**Summary of calculated maximum zone-centre phonon frequency without LO shift, volume per atom and minimum direct gap in crystals that contain germanium**

For 10 crystals that contain germanium, the table gives the maximum zone-centre phonon frequency without LO shift, volume per atom and minimum direct gap. These are calculated values, obtained with optB88-vdW in CP2K.

| crystal | max. phonon at Γ, no LO shift (cm⁻¹) | volume per atom (Å³) | minimum direct gap (eV) |
|---|---|---|---|
| GeO2 (rutile) | 786 | 9.8 | 1.114 |
| Si5Ge (P3m1) | 492 | 20.9 | 1.433 |
| Si7Ge4Sn3 (Cm) | 453 | 24.6 | 0.411 |
| GeSnO2 (P4mm) | 398 | 17.4 | 2.416 |
| CdGeP2 (I-42d) | 353 | 23.5 | 0.476 |
| Sc2GeTe4 (I-4m2) | 212 | 29.7 | 0.260 |
| Ba3GeS4 (Pm-3m) | 210 | 31.2 | 1.450 |
| Y2Ge2Te5 (P-3m1) | 187 | 32.2 | 1.005 |
| GeSnTeSe (R3m) | 168 | 29.7 | 0.593 |
| CsGeI2Br (Pmmm) | 133 | 40.1 | 1.946 |

On the whole, a larger volume per atom goes with a lower maximum zone-centre phonon frequency without LO shift, but not in every case. Compare Ba3GeS4 and GeSnTeSe. The volume per atom is larger for Ba3GeS4 (31.2 Å³ against 29.7 Å³), but the maximum zone-centre phonon frequency without LO shift of Ba3GeS4 is higher (210 cm⁻¹ against 168 cm⁻¹), contrary to the trend.